## Films with (001) faces that contain silver: mean nearest-neighbour distance and surface energy

All the values in the table below come from calculations, not measurements: PET-MAD-S 1.6 in UPET 0.3.1 was used to work out the mean nearest-neighbour distance and surface energy of 6 films with (001) faces that contain silver.

| crystal | crystal structure | film | mean nearest-neighbour distance (Å) | surface energy (J/m²) |
|---|---|---|---|---|
| AgCl(001) | rock salt | 11.2 Å | 2.713 | 0.215 |
| Ag2Te(001) | P2_1/c | 11.4 Å | 2.780 | 0.403 |
| AgAu2Sn(001) | Cmcm | 7.4 Å | 2.864 | 0.580 |
| AgAu4(001) | C2/m | 6.1 Å | 2.790 | 0.994 |
| Ag(001) | fcc | 8.1 Å | 2.871 | 1.043 |
| Ag2Pd(001) | Immm | 13.0 Å | 2.799 | 1.184 |

In most cases, a crystal whose surface energy is higher also has a larger mean nearest-neighbour distance. Compared with AgAu2Sn(001), AgAu4(001) has the higher surface energy (0.994 J/m² against 0.580 J/m²), yet its mean nearest-neighbour distance of 2.790 Å is smaller than the 2.864 Å of AgAu2Sn(001). The largest mean nearest-neighbour distance in this table is that of Ag(001), 2.871 Å, while the smallest is that of AgCl(001), 2.713 Å.